Calculations with LAK in VASP gave the band gaps of 6 crystals that contain titanium. The table shows the results. These calculations start from structures relaxed beforehand with PBE+D3(BJ). Unlike the other columns, the mean atomic mass is not computed. It is fixed by the formula.

| crystal | structure | mean atomic mass (u) | band gap (eV) |
|---|---|---|---|
| ZrTiSe2S2 | P-3m1 | 60.19 | 0.000 |
| TiMoSe2S2 | P3m1 | 60.98 | 0.000 |
| ZrTiSe4 | P-3m1 | 75.83 | 0.000 |
| ZrTiSe2S2 | P3m1 | 60.19 | 0.287 |
| ZrTiS4 | P-3m1 | 44.56 | 0.478 |
| ZrTiO4 | P-3m1 | 33.85 | 2.753 |

In the series ZrTiO4 2.753 eV, ZrTiS4 0.478 eV, ZrTiSe4 0.000 eV, one element moves down its group. The band gap decreases with each step. In most cases, a larger band gap comes with a lower mean atomic mass.